Calculated mean nearest-neighbour distance and density for crystals of three elements

This report covers 9 crystals of three elements. Their mean nearest-neighbour distance and density were obtained from MACE-MPA-0 calculations carried out with MACE 0.3.16. We list the mean atomic mass as well, but it is fixed by the formula and not computed in these runs.

```
crystal,structure,mean nearest-neighbour distance (Å),mean atomic mass (u),density (g/cm³)
Hf3Si3N8,C2,1.80,52.27,7.354
SrTiO3,R-3,2.01,36.70,4.496
LaNbO4,C2/m,2.01,49.30,4.758
Ga2PN,Pmn2_1,2.09,46.11,4.773
RuMoN2,P6_3/mmc,2.14,56.26,9.402
CaNbO3,cubic perovskite,2.19,36.20,4.564
Ga2InSb3,I-4m2,2.72,103.26,5.388
TiAl10W,P312,2.75,41.79,4.502
Zr6MnTe2,P-62m,2.83,95.28,7.438
```

Among these crystals, SrTiO3 has the lowest density, 4.496 g/cm³, while RuMoN2 has the highest density, 9.402 g/cm³. If you compare two crystals from the table, the one with the higher mean atomic mass usually also has the higher density. Compare Ga2InSb3 with RuMoN2. Although Ga2InSb3 has a higher mean atomic mass (103.26 u versus 56.26 u), its density is lower (5.388 g/cm³ versus 9.402 g/cm³). Ga2InSb3 loses on density because its atoms take up more room, 31.820 Å³ per atom compared with 9.936 Å³ for RuMoN2. Their greater mass does not make up for that. Of the crystals in the table, 3 contain nitrogen. Their mean density is 7.176 g/cm³, while the others have a mean of 5.191 g/cm³.